Band gap, ionisation energy and electron affinity of films that contain sulfur

This table records the band gap, ionisation energy and electron affinity obtained for 8 films that contain sulfur. All values were calculated with HSE06 in VASP. These calculations started from structures that had already been relaxed with LDA.

```
crystal               crystal structure                    film  band gap (eV)  ionisation energy (eV)  electron affinity (eV)
ZnS(10-10)                     wurtzite                   6.5 Å           3.68                   6.540                   2.858
PbS(001)                      rock salt                  14.6 Å           1.13                   4.402                   3.271
NaLuS2(11-20)                      R-3m                   7.6 Å           3.56                   5.733                   2.170
Ga2S3(100)                         Imm2                   9.1 Å           3.07                   6.669                   3.599
Zn5Be15Te2S18(11-20)                  –  9 Å, Te at the surface           3.33                   6.591                   3.263
Cd2TeS(11-20)                      P3m1                   8.6 Å           2.47                   6.050                   3.577
Ge5Te4S(010)                         Cm                   4.1 Å           0.90                   4.761                   3.858
Sb4Te3S3(010)                      C2/m                   8.1 Å           1.32                   5.208                   3.889
```

At 3.889 eV, Sb4Te3S3(010) showed the largest electron affinity of the table. NaLuS2(11-20) showed the smallest electron affinity, at 2.170 eV. Crystals with a larger electron affinity mostly had a smaller band gap. Ga2S3(100) was an exception when compared with PbS(001). Its electron affinity was larger, 3.599 eV against 3.271 eV, and yet its band gap was larger, 3.07 eV against 1.13 eV. The mean electron affinity was 3.647 eV for the 4 crystals that contain tellurium, and 2.974 eV for the rest.